For 9 crystals of three elements, we calculated volume per atom and formation energy with PBE in GPAW. The results are in the table.

```
crystal,structure,volume per atom (Å³),formation energy (eV/atom)
MgZnTe2,Cm,31.80,-0.657
K2SnCl6,P4/mnc,29.86,-1.514
NaAgO,P4/mmm,16.26,-0.712
Nb4Co7Cu,P2/m,12.84,-0.120
MgSc3Ag4,Im-3m,19.91,-0.265
Mg4Ag3Au,Im-3m,18.35,-0.351
Si2GeO6,C222,15.11,-2.280
Hf2SN2,P-3m1,14.47,-1.693
Ca2ZnGe,Fmmm,23.99,-0.424
```

There is no clear trend between volume per atom and formation energy among these crystals. In volume per atom, Nb4Co7Cu sits at the bottom with 12.84 Å³. MgZnTe2 sits at the top with 31.80 Å³.